For 9 films that contain cobalt, density of states near the Fermi level and maximum atomic spin moment were computed. The method was PW91, and the program was VASP. The table shows the results. These calculations start from structures relaxed with another method, PBEsol.

```json
[
  {"crystal": "MnCoP(010)", "crystal structure": "Pnma", "film": "6.8 Å", "DOS within 0.2 eV of the Fermi level (states/eV per atom)": 0.7, "max. spin moment of an atom (μB)": 3.08},
  {"crystal": "CoNi2Pt2(010)", "crystal structure": "Imm2", "film": "7.2 Å", "DOS within 0.2 eV of the Fermi level (states/eV per atom)": 1.4, "max. spin moment of an atom (μB)": 1.93},
  {"crystal": "CoCu(11-20)", "crystal structure": "WC type", "film": "8.6 Å", "DOS within 0.2 eV of the Fermi level (states/eV per atom)": 1.1, "max. spin moment of an atom (μB)": 1.73},
  {"crystal": "CoCu2(11-20)", "crystal structure": "CdI2 type", "film": "6.2 Å", "DOS within 0.2 eV of the Fermi level (states/eV per atom)": 0.9, "max. spin moment of an atom (μB)": 1.72},
  {"crystal": "Co2Pd(0001)", "crystal structure": "–", "film": "12 Å, Pd at the surface", "DOS within 0.2 eV of the Fermi level (states/eV per atom)": 0.9, "max. spin moment of an atom (μB)": 1.71},
  {"crystal": "Co2Ir(0001)", "crystal structure": "–", "film": "12 Å, Ir at the surface", "DOS within 0.2 eV of the Fermi level (states/eV per atom)": 1.1, "max. spin moment of an atom (μB)": 1.62},
  {"crystal": "Co2Ru(0001)", "crystal structure": "–", "film": "12 Å, Ru at the surface", "DOS within 0.2 eV of the Fermi level (states/eV per atom)": 1.2, "max. spin moment of an atom (μB)": 1.57},
  {"crystal": "AlCoAgIr(110)", "crystal structure": "–", "film": "8 Å, Ag at the surface", "DOS within 0.2 eV of the Fermi level (states/eV per atom)": 1.0, "max. spin moment of an atom (μB)": 1.39},
  {"crystal": "CaCoNiP2(100)", "crystal structure": "I-4m2", "film": "7.7 Å", "DOS within 0.2 eV of the Fermi level (states/eV per atom)": 0.6, "max. spin moment of an atom (μB)": 0.00}
]
```

MnCoP(010) has the largest maximum atomic spin moment in the table, 3.08 μB. The smallest maximum atomic spin moment belongs to CaCoNiP2(100), with 0.00 μB. The density of states near the Fermi level varies without clear relation to the maximum atomic spin moment.